**Computed bulk modulus, mean nearest-neighbour distance and formation energy of crystals that contain silver**

The calculations covered 10 crystals that contain silver. They were done in GPAW with r2SCAN. The table records the bulk modulus, mean nearest-neighbour distance and formation energy for each.

| crystal | structure | bulk modulus (GPa) | mean nearest-neighbour distance (Å) | formation energy (eV/atom) |
|---|---|---|---|---|
| AgAu3 | Cu3Au type | 140 | 2.92 | -0.06 |
| MnAg3 | Cu3Au type | 100 | 2.90 | 0.08 |
| CdAg | CsCl type | 89 | 2.90 | -0.07 |
| MgAg | CsCl type | 71 | 2.86 | -0.22 |
| LiAg2Sn | Heusler | 69 | 2.87 | -0.19 |
| AlCd2AgS4 | I-42m | 65 | 2.37 | -0.88 |
| InTlAg2S4 | I-4 | 57 | 2.51 | -0.42 |
| LaAg | CsCl type | 55 | 3.31 | -0.27 |
| TlAgS2 | I-42d | 54 | 2.55 | -0.25 |
| In2AgAsSe2 | I-4m2 | 53 | 2.63 | -0.48 |

Formation energy and bulk modulus tended to rise together. A higher formation energy usually came with a higher bulk modulus. TlAgS2 went against this. Its formation energy was higher than that of AlCd2AgS4 (-0.25 eV/atom against -0.88 eV/atom). Yet its bulk modulus was lower: 54 GPa against 65 GPa.

The results did not tell us which crystals can be made. Some of them exist only on paper.